Computed mean nearest-neighbour distance and surface energy for a set of films with (0001) faces

For 12 films with (0001) faces, the table reports the mean nearest-neighbour distance and surface energy. All entries come from SevenNet-l3i5 calculations that we run in SevenNet 0.13.0.

\begin{tabular}{lrrrr}
\hline
crystal & crystal structure & film & mean nearest-neighbour distance (Å) & surface energy (J/m²) \\
\hline
Ni3S2(0001) & R32 & 9.5 Å & 2.218 & 0.93 \\
GaRu3(0001) & P6\_3/mmc & 8.7 Å & 2.622 & 1.90 \\
TiNiO3(0001) & R-3 & 13.6 Å & 1.888 & 1.72 \\
Na3Bi(0001) & P6\_3/mmc & 14.4 Å & 3.177 & 0.20 \\
Co2Ru(0001) & CdI2 type & 18.7 Å & 2.541 & 3.75 \\
La2O3(0001) & P-3m1 & 18.1 Å & 2.438 & 0.63 \\
VSi2(0001) & P6\_422 & 10.6 Å & 2.519 & 1.90 \\
Lu2O3(0001) & P-3m1 & 11.3 Å & 2.225 & 0.76 \\
GaCo3(0001) & P6\_3/mmc & 6.1 Å & 2.487 & 1.76 \\
Si3N4(0001) & P6\_3/m & 4.4 Å & 1.671 & 2.78 \\
GeO2(0001) & P3\_121 & 11.5 Å & 1.754 & 0.41 \\
Fe3Re(0001) & P6\_3/mmc & 4.0 Å & 2.358 & 2.38 \\
\hline
\end{tabular}

Across the table, the surface energy gives no clear indication of the mean nearest-neighbour distance. The 4 crystals that contain oxygen have a mean surface energy of 0.88 J/m², and the remaining ones a mean surface energy of 1.95 J/m².